## Calculated formation energy, density and mean nearest-neighbour distance of crystals that contain germanium

Calculated values of formation energy, density and mean nearest-neighbour distance follow for 10 crystals that contain germanium. Method: PBEsol. Program: VASP 6.6.1. The column of mean atomic mass needs no calculation, only the formula.

| crystal | mean atomic mass (u) | formation energy (eV/atom) | density (g/cm³) | mean nearest-neighbour distance (Å) |
|---|---|---|---|---|
| Ge2SnTeS2 (Imm2) | 75.9 | -0.23 | 5.432 | 2.68 |
| NbGe2 (P6_222) | 79.4 | -0.44 | 8.311 | 2.66 |
| CdGeBiP (R3m) | 106.2 | 0.08 | 7.137 | 2.56 |
| RhGe (P2_13) | 87.8 | -0.55 | 10.248 | 2.46 |
| NiPd6PtSi4Ge4 (Cm) | 80.9 | -0.54 | 9.005 | 2.42 |
| Si8Ge3C (Pm) | 37.9 | 0.38 | 3.518 | 2.23 |
| Ta2GeSnO8 (P-4m2) | 56.8 | -2.14 | 8.717 | 2.05 |
| GeSn3O8 (Pmm2) | 46.4 | -1.74 | 6.682 | 1.98 |
| In8SiGeO16 (P-1) | 49.0 | -1.68 | 6.212 | 1.98 |
| Zr2SiGeO8 (Pmmm) | 34.3 | -2.69 | 5.221 | 1.92 |

A higher mean atomic mass tends to go with a higher density, though not in every case. Ge2SnTeS2 goes against this. Its mean atomic mass is higher than that of GeSn3O8 (75.9 u against 46.4 u), yet its density is lower (5.432 g/cm³ against 6.682 g/cm³). Volume per atom explains it. For Ge2SnTeS2 it is 23.22 Å³, for GeSn3O8 only 11.53 Å³. Since density is mean atomic mass divided by this volume, Ge2SnTeS2 ends up less dense even with its heavier atoms. CdGeBiP and NiPd6PtSi4Ge4 give one more counter-example. With the higher mean atomic mass of the two, 106.2 u against 80.9 u, CdGeBiP still has the lower density: 7.137 g/cm³ against 9.005 g/cm³. Why is CdGeBiP less dense than NiPd6PtSi4Ge4 when its atoms are heavier? They take up more room, at 24.72 Å³ per atom against 14.93 Å³. Density is mean atomic mass over volume per atom, and here the volume wins. Among the crystals, the 4 that contain silicon average 5.989 g/cm³ in density. The others average 7.755 g/cm³.